Point defects in crystals that contain indium: maximum gap near the Fermi level and maximum shift of a host atom

Below are the maximum gap near the Fermi level and maximum shift of a host atom of 11 point defects in crystals that contain indium. Each value was computed with r2SCAN in VASP 6.6.1.

```
crystal    crystal structure                                                    defect  max. gap near the Fermi level (eV)  max. shift of a host atom (Å)
AlGaInSb3                 Cm         Ga-on-In antisite (site 1 of 2), cell of 24 atoms                               0.456                          0.133
In2AsP                   R3m                         Li interstitial, cell of 29 atoms                               0.500                          0.072
ScInN2                  C2/m       N vacancy (next to 4 In and 2 Sc), cell of 23 atoms                               0.314                          0.152
Ga2InAs3                Pmm2                Ga vacancy (site 2 of 3), cell of 23 atoms                               0.264                          0.454
InSb             zinc blende                              Sb vacancy, cell of 31 atoms                               0.287                          0.350
YSc3In2N6               Amm2  N vacancy (next to 2 In, 3 Sc and 1 Y), cell of 23 atoms                               0.294                          0.203
GaIn3P4                P-43m                          O interstitial, cell of 33 atoms                               1.236                          0.477
NbInO4                  P2/c                              In vacancy, cell of 23 atoms                               2.693                          0.307
InN                 wurtzite                         In interstitial, cell of 37 atoms                               0.548                          1.048
LiInTe2                I-42d                         Li interstitial, cell of 33 atoms                               1.541                          0.281
InBO3                   R-3c                              In vacancy, cell of 39 atoms                               3.334                          0.125
```

In this set of crystals, maximum shift of a host atom and maximum gap near the Fermi level appear to be unrelated. The maximum shift of a host atom ranges from 0.072 Å for the Li interstitial in In2AsP to 1.048 Å for the In interstitial in InN.